We calculated the effective electron mass and band gap of 7 crystals that contain oxygen with mBJ in VASP and give the results in the table. Before these calculations, the structures had been relaxed with rev-vdW-DF2.

| crystal | electron mass (mₑ) | band gap (eV) |
|---|---|---|
| Ge3SO6 (P2_1/m) | 1.579 | 4.1 |
| BiFeO3 (P4mm) | 2.454 | 2.4 |
| ZnPbO2 (P4mm) | 0.718 | 2.4 |
| Cd3SO6 (P2_1/m) | 0.401 | 2.1 |
| GePbO2 (Cm) | 0.539 | 1.8 |
| ZnSnO2 (P2_1/m) | 0.491 | 1.8 |
| CdSnO2 (P4mm) | 0.464 | 1.5 |

As a tendency, the crystals with the larger effective electron masses are also those with the larger band gaps, with some exceptions. GePbO2 and Cd3SO6 go the other way. Although the effective electron mass of GePbO2 is larger (0.539 mₑ versus 0.401 mₑ), its band gap of 1.8 eV is smaller than the 2.1 eV found for Cd3SO6. Of the crystals in the table, BiFeO3 has the largest effective electron mass, 2.454 mₑ, and Cd3SO6 the smallest, 0.401 mₑ.